This table contains calculated values of shear modulus, Poisson's ratio and elastic constant C44 for 7 crystals that contain carbon. All calculations were done in MACE 0.3.16 using MACE-MPA-0+D3(BJ).

```
crystal	structure	shear modulus (GPa)	Poisson's ratio	C44 (GPa)
LuAl2CNO	R-3m	120.8	0.24	121.7
YAl2CNO	R-3m	108.8	0.23	114.3
SiCO4	F-43m	70.5	0.33	103.2
TiSiC2	P6_3mc	54.5	0.36	45.0
YScCO	P6_3mc	53.5	0.33	43.5
SnC	zinc blende	49.6	0.36	77.4
NbInC2	P6_3mc	37.1	0.35	26.0
```

For most crystals in the table, a higher shear modulus corresponds to a higher elastic constant C44. One exception is TiSiC2. Its shear modulus is higher than that of SnC (54.5 GPa against 49.6 GPa), but its elastic constant C44, 45.0 GPa, is lower than that of SnC, 77.4 GPa. The shear modulus ranges from 37.1 GPa for NbInC2 to 120.8 GPa for LuAl2CNO.